Listed are 10 crystals of space group Imm2 and their bulk modulus, Poisson's ratio and transverse speed of sound. The calculations used PBEsol and were carried out in VASP 6.6.1.

```
crystal    bulk modulus (GPa)  Poisson's ratio  transverse speed of sound (km/s)
SiGe2SnO8              229.67             0.27                             4.533
ScGaInN3               152.58             0.34                             3.137
AlIn2AsN2              109.13             0.31                             2.852
Ga2In3P5                72.81             0.27                             2.911
Al2InAs3                66.58             0.28                             2.798
Al3In2As5               65.02             0.28                             2.720
CdHg4S5                 60.41             0.38                             1.513
CdHg4Se5                51.57             0.37                             1.387
CdHg4Te5                41.83             0.35                             1.374
In2S3                   23.73             0.27                             1.744
```

As a rule here, the bulk modulus is higher in crystals whose transverse speed of sound is higher. Not every crystal fits. In2S3 has the higher transverse speed of sound (1.744 km/s, against 1.387 km/s for CdHg4Se5) but the lower bulk modulus (23.73 GPa, against 51.57 GPa).

Splitting the table helps here. The 3 crystals that contain cadmium have a mean transverse speed of sound of 1.425 km/s, the others one of 2.956 km/s. In the series CdHg4S5 1.513 km/s, CdHg4Se5 1.387 km/s, CdHg4Te5 1.374 km/s, only one element changes, moving down its group, and the transverse speed of sound decreases every time. Among these crystals, SiGe2SnO8 has the highest transverse speed of sound (4.533 km/s) and CdHg4Te5 the lowest transverse speed of sound (1.374 km/s).